Formation energy and lattice parameter a of crystals of space group F-43m that contain nickel

This table gives formation energy and lattice parameter a for 6 crystals of space group F-43m that contain nickel. The values are not measured. They were calculated with LDA, using GPAW. The mean atomic mass follows from the chemical formula alone, so it is not a calculated result.

| crystal | formation energy (eV/atom) | mean atomic mass (u) | a (Å) |
|---|---|---|---|
| ZrNi4Sn | -0.45 | 74 | 6.7642 |
| TaMnAlNi | -0.33 | 80 | 5.8677 |
| ZrNi4Cu | -0.40 | 65 | 6.5660 |
| Co4NiPdS8 | -0.69 | 47 | 9.2448 |
| ZrZnNi4 | -0.46 | 65 | 6.6104 |
| ZrInNi4 | -0.45 | 73 | 6.7538 |

As a rule of thumb for this table, the higher the formation energy, the smaller the lattice parameter a. Not every pair of crystals follows it. Compare ZrNi4Sn and ZrZnNi4. ZrNi4Sn has the higher formation energy, -0.45 eV/atom against -0.46 eV/atom. Its lattice parameter a, however, is larger: 6.7642 Å against 6.6104 Å. The lattice parameter a is largest for Co4NiPdS8, at 9.2448 Å, and smallest for TaMnAlNi, at 5.8677 Å.